## Elastic constant C12, mean nearest-neighbour distance and density for a set of elemental crystals

For this exercise we computed the elastic constant C12, mean nearest-neighbour distance and density of 9 elemental crystals with PET-OMat-S, using UPET, and collected the results in the following table.

| crystal | C12 (GPa) | mean nearest-neighbour distance (Å) | density (g/cm³) |
|---|---|---|---|
| Au (fcc) | 130.77 | 2.938 | 18.23 |
| Pd (hcp) | 148.92 | 2.775 | 11.49 |
| Rh (Fd-3m) | 174.63 | 2.662 | 11.37 |
| Ni (bcc) | 221.87 | 2.414 | 9.00 |
| Cr (bcc) | 96.43 | 2.468 | 7.46 |
| Sn (fcc) | 44.04 | 3.408 | 7.04 |
| Ge (Pm-3m) | 30.40 | 2.703 | 6.11 |
| Ge (diamond) | 35.36 | 2.498 | 5.03 |
| Mg (fcc) | 23.79 | 3.185 | 1.77 |

The elastic constant C12 ranges from 23.79 GPa for Mg up to 221.87 GPa for Ni. If you plot the density against the elastic constant C12, most points follow a rising trend, so a higher elastic constant C12 usually means a higher density. Not every pair follows the trend. Compare Ni and Au: the elastic constant C12 is 221.87 GPa for Ni and 130.77 GPa for Au, while the density is 9.00 g/cm³ and 18.23 g/cm³, so here the density is lower for the crystal whose elastic constant C12 is higher.